Here we have 9 crystals that contain sodium, and for each of them the minimum optical phonon frequency, mean nearest-neighbour distance and density as calculated with r2SCAN. The calculations were run in the unnamed plane-wave code.

| crystal | structure | min. optical phonon at Γ (cm⁻¹) | mean nearest-neighbour distance (Å) | density (g/cm³) |
|---|---|---|---|---|
| NaAlTe2 | I-42d | 40.31 | 2.75 | 3.741 |
| NaZn2Ge2 | I4/mmm | 55.12 | 2.64 | 5.276 |
| Na3CrCl6 | P-31c | 43.05 | 2.49 | 2.299 |
| NaBiO3 | R3c | 151.07 | 2.13 | 7.064 |
| NaLi2Bi3S6 | C2/m | 15.30 | 2.77 | 5.296 |
| NaHg2 | P6/mmm | 27.98 | 3.04 | 9.691 |
| CsNaTe | P4/nmm | -74.94 | 3.24 | 3.560 |
| NaAuTe | P4/nmm | -51.50 | 3.01 | 7.663 |
| Na3CrI6 | P-31c | 20.16 | 2.90 | 3.995 |

If we set the density against the mean nearest-neighbour distance, no clear pattern emerges for these crystals. The density spans from 2.299 g/cm³ for Na3CrCl6 up to 9.691 g/cm³ for NaHg2.

In this table, a negative phonon frequency should be read as an imaginary frequency, and an imaginary frequency tells us that the structure is not stable in this form.